## Minimum direct gaps for crystals that contain aluminium

I calculated the minimum direct gaps of 12 crystals that contain aluminium with PBEsol0, using VASP 6.6.1, and put the results in the table below. The crystal structures come from a prior PBEsol relaxation. The mean atomic mass in the table is taken from the formula and is not a calculation result.

```
crystal	minimum direct gap (eV)	mean atomic mass (u)
ScAlGa2O6 (R3)	6.7	30.7
Al2GaN3 (I4/mmm)	5.6	27.6
Al2InAsP2 (P3m1)	2.6	50.9
AlAgCl4 (P-42c)	5.9	46.1
Al2SbAs (P3m1)	1.8	62.7
Al5SbAs2P2 (I-4m2)	2.3	46.8
AlGaCu2O4 (P-3m1)	4.6	36.0
Al2GaAs3 (P3m1)	2.6	58.1
ScAl2N3 (P3m1)	5.0	23.5
AlP (zinc blende)	4.8	29.0
Al2GaN3 (P3m1)	5.0	27.6
ScAlIn2O6 (R3)	4.8	39.8
```

The mean atomic mass and the minimum direct gap run against each other fairly well: a higher mean atomic mass mostly means a smaller minimum direct gap, with some exceptions. It doesn't hold for every pair. For AlAgCl4 I get a mean atomic mass of 46.1 u and a minimum direct gap of 5.9 eV, for AlP a mean atomic mass of 29.0 u and a minimum direct gap of 4.8 eV, so AlAgCl4 has the higher mean atomic mass but its minimum direct gap is larger.